Calculated values of band gap, ionisation energy and electron affinity are given for 8 single layers. The calculations used HSE06 in VASP. Structures come from an earlier relaxation with LDA.

| crystal | band gap (eV) | ionisation energy (eV) | electron affinity (eV) |
|---|---|---|---|
| MoS2 | 2.4 | 6.324 | 3.9 |
| ZnO | 2.3 | 4.910 | 2.7 |
| MnSnP2S6 | 2.2 | 5.915 | 3.7 |
| HfS2 | 2.0 | 6.857 | 4.9 |
| Zr2PtSnS8 | 1.8 | 6.836 | 5.0 |
| MnSnP2Se6 | 1.6 | 5.465 | 3.8 |
| TiS2 | 0.5 | 5.907 | 5.4 |
| ZrSnSe2S2 | 0.0 | 6.181 | 6.2 |

On the whole, the electron affinity falls as the band gap rises. For MoS2 and MnSnP2S6 the order is different: MoS2 has the larger band gap (2.4 eV versus 2.2 eV), while its electron affinity (3.9 eV) is larger than that of MnSnP2S6 (3.7 eV). A further exception is HfS2 against MnSnP2Se6. HfS2 has the larger band gap (2.0 eV against 1.6 eV), yet its electron affinity, at 4.9 eV, is larger than the 3.8 eV of MnSnP2Se6. ZrSnSe2S2 has the largest electron affinity (6.2 eV), while ZnO has the smallest electron affinity (2.7 eV).